Crystals of the Cu3Au type that contain tin: lattice parameter a and maximum zone-centre phonon frequency without LO shift

We now look at 7 crystals of the Cu3Au type that contain tin. Their lattice parameter a and maximum zone-centre phonon frequency without LO shift, as given below, come from PBEsol calculations carried out in VASP.

| crystal | a (Å) | max. phonon at Γ, no LO shift (cm⁻¹) |
|---|---|---|
| Ni3Sn | 3.6782 | 262 |
| Pd3Sn | 3.9742 | 207 |
| Pt3Sn | 4.0057 | 177 |
| MgSn3 | 4.6373 | 151 |
| GdSn3 | 4.6458 | 139 |
| BaSn3 | 4.8832 | 138 |
| AuSn3 | 4.5566 | 121 |

Crystals with a higher maximum zone-centre phonon frequency without LO shift mostly have a smaller lattice parameter a, although this is a tendency rather than a strict rule. Compare GdSn3 with AuSn3. Although the maximum zone-centre phonon frequency without LO shift of GdSn3 (139 cm⁻¹) is higher than that of AuSn3 (121 cm⁻¹), the lattice parameter a of GdSn3 (4.6458 Å) is larger than that of AuSn3 (4.5566 Å).